The table below lists the linear thermal expansion coefficient at 300 K, formation energy and Grüneisen parameter of 10 crystals that contain zinc, calculated with PET-OMAD-S in UPET 0.3.1.

| crystal | structure | linear thermal expansion at 300 K (×10⁻⁶/K) | formation energy (eV/atom) | Grüneisen parameter at 300 K |
|---|---|---|---|---|
| LiZn | Fd-3m | 27.46 | −0.2042 | 1.47 |
| ZnAu | CsCl type | 22.94 | −0.2319 | 3.38 |
| LiZnP | half-Heusler | 16.77 | −0.5566 | 1.45 |
| ZnPt3 | Cu3Au type | 9.90 | −0.3231 | 2.30 |
| Zn3CdTe4 | P-43m | 8.20 | −0.3892 | 0.85 |
| ZnIn2Te4 | I-4 | 7.88 | −0.3248 | 0.55 |
| Zn4Se3S | P-43m | 7.44 | −0.7057 | 0.81 |
| Zn2SeS | P-4m2 | 7.01 | −0.7426 | 0.79 |
| MgZn2Se3 | I-4m2 | 6.53 | −0.8422 | 0.66 |
| MgZn2S3 | P3m1 | 5.59 | −1.0122 | 0.62 |

The formation energy and the linear thermal expansion coefficient at 300 K show a broad tendency to go together. Crystals with a higher formation energy mostly also have a larger linear thermal expansion coefficient at 300 K. A counterexample is provided by ZnIn2Te4 and LiZnP. The former has the higher formation energy, −0.3248 eV/atom as opposed to −0.5566 eV/atom, but the smaller linear thermal expansion coefficient at 300 K, 7.88 ×10⁻⁶/K as opposed to 16.77 ×10⁻⁶/K.